### Computed quasiparticle mass enhancement and Sommerfeld coefficient of crystals that contain titanium

The values below were calculated, not measured. They cover quasiparticle mass enhancement and Sommerfeld coefficient for 18 crystals that contain titanium and were obtained with PBEsol+DMFT in w2dynamics 1.1.5 on the bands of Quantum ESPRESSO 7.5. These calculations used structures relaxed previously with r2SCAN. The DMFT results are for the paramagnetic state at 600 K.

\begin{tabular}{lrrr}
\hline
crystal & structure & mass enhancement & Sommerfeld coefficient γ (mJ/(K²·mol of atoms)) \\
\hline
TiAlCo2 & P4/mmm & 1.565 & 3.3 \\
TiV3Mn8 & P-4m2 & 1.478 & 6.8 \\
Ti3NO2 & P-3m1 & 1.430 & 1.8 \\
Ba3TiTa2O9 & P-3m1 & 1.367 & 1.0 \\
Ti3GaN2 & P6\_3/mmc & 1.196 & 2.1 \\
Ti4Al3 & P6/mmm & 1.194 & 1.5 \\
ZrTi2C & Cmmm & 1.149 & 2.4 \\
Ti2SiGe & P2\_1/c & 1.149 & 0.6 \\
Hf2TiN & Cmmm & 1.146 & 1.7 \\
TiB & Cmcm & 1.139 & 1.3 \\
TiAl3 & I4/mmm & 1.139 & 1.1 \\
Ti4C3O & Cmmm & 1.120 & 0.7 \\
Ti2InW & P4/mmm & 1.119 & 1.8 \\
ZrTiGe & P-62m & 1.118 & 1.6 \\
TiSi2 & Cmcm & 1.099 & 0.6 \\
TiTaAlC & P6\_3mc & 1.063 & 0.7 \\
ZrTiSi4 & Amm2 & 1.062 & 0.5 \\
TiS2 & I4\_1/amd & 1.046 & 0.2 \\
\hline
\end{tabular}

At the top of the range in quasiparticle mass enhancement stood TiAlCo2 with 1.565, and at the bottom TiS2 with 1.046. In most pairs of crystals, the one with the larger Sommerfeld coefficient also had the larger quasiparticle mass enhancement. Ti2InW and Ba3TiTa2O9 did not fit the tendency. Ti2InW had the larger Sommerfeld coefficient, 1.8 mJ/(K²·mol of atoms) against 1.0 mJ/(K²·mol of atoms), and still the smaller quasiparticle mass enhancement, 1.119 against 1.367. The tendency also failed for ZrTiGe compared with Ti2SiGe: the Sommerfeld coefficient was 1.6 mJ/(K²·mol of atoms) for ZrTiGe and 0.6 mJ/(K²·mol of atoms) for Ti2SiGe, so ZrTiGe had the larger Sommerfeld coefficient, but the quasiparticle mass enhancement of ZrTiGe (1.118) was smaller than that of Ti2SiGe (1.149).